**Results for films with (001) faces that contain nickel: mean nearest-neighbour distance and surface energy**

The following table gives calculated values for 19 films with (001) faces that contain nickel: the mean nearest-neighbour distance and surface energy, obtained with MACE-MPA-0 in MACE 0.3.16.

```
crystal	crystal structure	film	mean nearest-neighbour distance (Å)	surface energy (J/m²)
LiNiO2(001)	I4_1/amd	6.3 Å	1.9919	1.221
NiSi(001)	Pnma	5.5 Å	2.2778	1.808
NbNi4P2(001)	P4_2/mnm	8.8 Å	2.2964	2.049
Ni2SiGe(001)	P2_1	9.2 Å	2.3163	0.984
CoNi2Si6(001)	Immm	22.7 Å	2.3179	1.328
LuNi4P2(001)	P4_2/mnm	8.9 Å	2.3203	1.810
NiGe(001)	Pnma	8.8 Å	2.3746	1.237
Al2CoNi(001)	P2_1	4.6 Å	2.3806	1.878
NiSbS(001)	P2_13	11.9 Å	2.3967	0.521
AlNi(001)	P2_13	6.9 Å	2.4067	1.778
CoNi(001)	Pmmn	8.5 Å	2.4101	3.201
Ni2Cu3(001)	C2/m	10.6 Å	2.4432	2.300
FeNi(001)	C2/m	8.5 Å	2.4454	2.725
NiPd2RuGe2(001)	P-4m2	19.2 Å	2.4869	1.130
LaNiSi2(001)	Cmcm	6.2 Å	2.4989	1.240
Mg4Ni3(001)	C2/m	16.0 Å	2.5138	1.062
Ni2CuSn(001)	Cmcm	4.3 Å	2.5267	1.087
NiRuMo(001)	C2/m	6.0 Å	2.5635	2.887
Ni3Sn4(001)	C2/m	5.0 Å	2.5726	0.798
```

- In this table, the mean nearest-neighbour distance and the surface energy show no clear relation to each other.
- Although AlNi(001) and CoNi(001) are nearly equal in mean nearest-neighbour distance, 2.4067 Å against 2.4101 Å, they differ clearly in surface energy, 1.778 J/m² against 3.201 J/m².
- Of the crystals in the table, CoNi(001) has the highest surface energy (3.201 J/m²) and NiSbS(001) has the lowest surface energy (0.521 J/m²).